### Computed substitution energy and maximum gap near the Fermi level for a set of point defects in crystals that contain oxygen

The entries of the following table give the substitution energy and maximum gap near the Fermi level of 11 point defects in crystals that contain oxygen, as computed with PBE in VASP.

```
crystal    crystal structure                                                              defect  substitution energy (eV)  max. gap near the Fermi level (eV)
LiCoO2                  R-3m  Sn-doped, +2% biaxial strain in the (0001) plane, cell of 52 atoms                       0.2                                0.83
AlGaAg2O4              P-3m1                                          Sc-doped, cell of 32 atoms                      -1.0                                0.96
Mg2TiGeO6                 R3                                          Bi-doped, cell of 40 atoms                       5.8                                1.31
Rb2PbO3               Cmc2_1                                          Sn-doped, cell of 36 atoms                      -2.2                                1.36
WMoO6                   Amm2                                           V-doped, cell of 32 atoms                       0.9                                1.43
Li2TaNbO6               Amm2                                          Bi-doped, cell of 40 atoms                       8.3                                1.84
BaSrTi2O6               P4mm                                          Na-doped, cell of 40 atoms                       4.4                                1.95
Mg2ZnO3                 C2/c                                          In-doped, cell of 36 atoms                       2.1                                2.05
La2O3                  P-3m1   N-doped, +1% biaxial strain in the (0001) plane, cell of 30 atoms                       5.3                                2.42
Sr2TiSnO6               I4/m                                          Ag-doped, cell of 40 atoms                       7.5                                2.77
SiO2                P4_2/mnm                                          Ag-doped, cell of 24 atoms                      10.3                                3.33
```

Sorting the crystals by maximum gap near the Fermi level reveals a general tendency for the substitution energy to be higher where the maximum gap near the Fermi level is larger. The trend does not hold for every pair. For In-doped Mg2ZnO3 the maximum gap near the Fermi level is 2.05 eV, larger than the 1.31 eV of Bi-doped Mg2TiGeO6, but the substitution energy of In-doped Mg2ZnO3 is 2.1 eV, which is lower than the 5.8 eV found for Bi-doped Mg2TiGeO6. Likewise, N-doped La2O3 does not follow the tendency when set beside Bi-doped Li2TaNbO6. Its maximum gap near the Fermi level of 2.42 eV is larger than the 1.84 eV of Bi-doped Li2TaNbO6, while its substitution energy, at 5.3 eV, is lower than the 8.3 eV of Bi-doped Li2TaNbO6. The two ends of the range in substitution energy are marked by Ag-doped SiO2, with 10.3 eV, and by Sn-doped Rb2PbO3, with -2.2 eV. The defects are neutral, and their energies refer to atoms exchanged with the pure elements.